### Crystals of space group P4/mmm: elastic constant C12, elastic constant C44 and density

Listed: 13 crystals of space group P4/mmm, with their elastic constant C12, elastic constant C44 and density from PET-OMAD-S calculations in UPET.

```
crystal,C12 (GPa),C44 (GPa),density (g/cm³)
KLaSn2Te6,36.3,0.1,5.35
Sc5GaAs6,83.6,23.8,5.19
Cs2ScCuBr6,17.5,10.3,4.64
TiSF2,14.7,34.2,2.81
Li2InAs,42.1,30.4,4.93
YInN2,79.0,95.5,7.09
Rb3I2Br,5.5,5.4,4.22
Y6AlPbC2,26.9,62.7,5.77
CaTl2Sn,38.2,18.9,8.88
WSO6,23.5,86.7,5.43
La6MgAl,29.2,13.9,6.03
InAg6Si,95.6,31.3,9.70
Sc2AlBN4,16.9,157.2,3.99
```

- Range of the density: from 2.81 g/cm³ for TiSF2 to 9.70 g/cm³ for InAg6Si.
- The density tends to be higher where the elastic constant C12 is higher.
- Sc5GaAs6 and La6MgAl go against this. Sc5GaAs6 has the higher elastic constant C12 (83.6 GPa against 29.2 GPa), yet its density is lower: 5.19 g/cm³ against 6.03 g/cm³.
- Likewise, Li2InAs has a higher elastic constant C12 than Y6AlPbC2 (42.1 GPa compared with 26.9 GPa), whereas its density is lower (4.93 g/cm³ compared with 5.77 g/cm³).
- For the 3 crystals that contain indium, the density averages 7.24 g/cm³. For the remaining crystals it averages 5.23 g/cm³.